Table of mean nearest-neighbour distance and maximum zone-centre phonon frequency without LO shift: crystals that contain carbon

This entry records mean nearest-neighbour distance and maximum zone-centre phonon frequency without LO shift for 10 crystals that contain carbon. None of the values are measured: each comes from a PBE calculation in the unnamed code.

```
crystal     structure  mean nearest-neighbour distance (Å)  max. phonon at Γ, no LO shift (cm⁻¹)
GaCd3C          Pm-3m                               2.5242                                   378
MoC           WC type                               2.1975                                   589
Nb4V2C3          C2/m                               2.1222                                   648
Hf3Al2W3C4      P-3m1                               2.2952                                   669
NbSiC2         P6_3mc                               1.9668                                   688
Si2SnC           Pmm2                               2.1144                                   717
TaBC2             R3m                               1.7973                                   796
Ge3C             C2/m                               1.9467                                   878
SnC7               R3                               1.6276                                  1034
SrC2           I4/mmm                               1.7648                                  1859
```

The maximum zone-centre phonon frequency without LO shift is highest for SrC2 (1859 cm⁻¹) and lowest for GaCd3C (378 cm⁻¹). On the whole, crystals with a larger mean nearest-neighbour distance have a lower maximum zone-centre phonon frequency without LO shift. The tendency is not without exceptions. Compare Hf3Al2W3C4 and MoC. Although Hf3Al2W3C4 has the larger mean nearest-neighbour distance (2.2952 Å, with 2.1975 Å for MoC), its maximum zone-centre phonon frequency without LO shift is higher, at 669 cm⁻¹ against 589 cm⁻¹. Although the mean nearest-neighbour distance of TaBC2 (1.7973 Å) is close to that of SrC2 (1.7648 Å), the maximum zone-centre phonon frequency without LO shift is quite different, 796 cm⁻¹ for TaBC2 and 1859 cm⁻¹ for SrC2.